Below are 13 crystals of two elements with their minimum optical phonon frequency and density. All values were calculated with PET-MAD-S 1.6 using UPET 0.3.1.

| crystal | min. optical phonon at Γ (cm⁻¹) | density (g/cm³) |
|---|---|---|
| SiGe9 (I-4m2) | 59.3 | 5.0 |
| Si7Sn (P3m1) | 62.3 | 3.0 |
| Th2Ga (I4/mcm) | 63.4 | 10.8 |
| NbMo5 (Cmmm) | 68.7 | 9.8 |
| TaNb7 (I4/mmm) | 85.9 | 9.5 |
| Nb2W3 (I4/mmm) | 93.7 | 14.6 |
| TaNb2 (cubic Laves) | 100.6 | 11.0 |
| TaSi2 (Fddd) | 114.2 | 9.2 |
| Al2Ru (Fddd) | 126.7 | 6.2 |
| W2Mo (I4/mmm) | 135.0 | 16.2 |
| TiCu (P4/nmm) | 175.8 | 6.5 |
| TiAl3 (Cu3Au type) | 277.7 | 3.4 |
| Li2S (antifluorite) | 331.4 | 1.7 |

W2Mo comes out on top for density with 16.2 g/cm³, while Li2S sits at the bottom with 1.7 g/cm³. For this set, the density and the minimum optical phonon frequency look largely unrelated.